Results for crystals of three elements: volume per atom, electron mean free path at 300 K and density

The following table contains calculated volume per atom, electron mean free path at 300 K and density for 12 crystals of three elements. The calculations were done with r2SCAN in the unnamed code. Unlike the other columns, the mean atomic mass was not calculated but obtained from the formula.

\begin{tabular}{lrrrr}
\hline
crystal & volume per atom (Å³) & electron mean free path at 300 K (nm) & mean atomic mass (u) & density (g/cm³) \\
\hline
Ti2SiN (P6\_3/mmc) & 12.22 & 11 & 34 & 4.7 \\
SrCu2Ge2 (I4/mmm) & 18.42 & 12 & 72 & 6.5 \\
Al3NiPt (P3m1) & 14.79 & 30 & 67 & 7.5 \\
Zr2WSi2 (P4/mbm) & 17.03 & 8 & 84 & 8.2 \\
TiCu4Ag (F-43m) & 13.16 & 2 & 68 & 8.6 \\
Nb2PtSi2 (Immm) & 15.28 & 8 & 87 & 9.5 \\
Hf2AlN (P6\_3/mmc) & 15.63 & 9 & 99 & 10.6 \\
LuRh3B (Pm-3m) & 14.21 & 6 & 99 & 11.6 \\
TaCo2Cu (P4/mmm) & 12.04 & 38 & 91 & 12.5 \\
Ta3VN2 (P3m1) & 12.67 & 4 & 104 & 13.6 \\
Ta3NbN2 (P3m1) & 13.43 & 6 & 111 & 13.7 \\
Cu3AgPt2 (P3m1) & 13.86 & 27 & 115 & 13.8 \\
\hline
\end{tabular}

The electron mean free path at 300 K ranges from 2 nm for TiCu4Ag to 38 nm for TaCo2Cu. In this table I see no clear relation between the electron mean free path at 300 K and the mean atomic mass. Averaged over the 3 crystals that contain platinum, the electron mean free path at 300 K is 22 nm. For the remaining crystals, the mean is 11 nm.